Calculated density, mean nearest-neighbour distance and Fermi velocity of crystals that contain nitrogen

This table collects LDA results for the density, mean nearest-neighbour distance and Fermi velocity of 8 crystals that contain nitrogen. I performed the calculations with VASP.

| crystal | density (g/cm³) | mean nearest-neighbour distance (Å) | mean Fermi velocity (×10⁵ m/s) |
|---|---|---|---|
| WMoN (R3m) | 13.93 | 2.129 | 4.2 |
| SnN (rock salt) | 7.95 | 2.402 | 8.1 |
| ZrNbCN (P4/mmm) | 7.74 | 2.233 | 8.0 |
| TiVCN (R3m) | 5.83 | 2.057 | 4.5 |
| TiVN2 (Pmm2) | 6.02 | 2.051 | 2.2 |
| Nb2CN (R-3m) | 8.29 | 2.188 | 7.3 |
| TaWN (P3m1) | 16.97 | 2.151 | 6.5 |
| GaSbN2 (P-4m2) | 6.44 | 2.030 | 4.2 |

In terms of Fermi velocity, SnN (8.1 ×10⁵ m/s) and TiVN2 (2.2 ×10⁵ m/s) mark the two ends of the set. A higher Fermi velocity mostly goes along with a larger mean nearest-neighbour distance in this set. An exception: TiVCN has a higher Fermi velocity than WMoN (4.5 ×10⁵ m/s against 4.2 ×10⁵ m/s), yet its mean nearest-neighbour distance of 2.057 Å is smaller than the 2.129 Å of WMoN.